Films with (110) faces: ionisation energy and electron affinity

The table lists 9 films with (110) faces together with their ionisation energy and electron affinity, as calculated with PBE in GPAW 26.7.0. Before these calculations, we relaxed all structures with PBEsol.

| crystal | crystal structure | film | ionisation energy (eV) | electron affinity (eV) |
|---|---|---|---|---|
| Ga2InAs3(110) | Cmc2_1 | 8.0 Å | 5.099 | 3.8 |
| BeTe(110) | zinc blende | 11.9 Å | 5.219 | 3.6 |
| Si3SO5(110) | – | 11 Å, S at the surface | 6.761 | 3.4 |
| LiAgTe(110) | half-Heusler | 11.5 Å | 4.292 | 3.1 |
| SiC(110) | zinc blende | 6.2 Å, H-capped | 5.173 | 2.7 |
| MgF2(110) | rutile | 13.1 Å | 8.905 | 2.9 |
| LiF(110) | rock salt | 15.6 Å | 7.147 | 1.0 |
| TiSnS4(110) | Imma | 10.0 Å | 6.141 | 5.3 |
| Cd2As2O7(110) | C2/m | 10.9 Å | 7.092 | 5.2 |

MgF2(110) comes out on top for ionisation energy with 8.905 eV, while LiAgTe(110) sits at the bottom with 4.292 eV. Put side by side, the electron affinity and ionisation energy values show no clear pattern.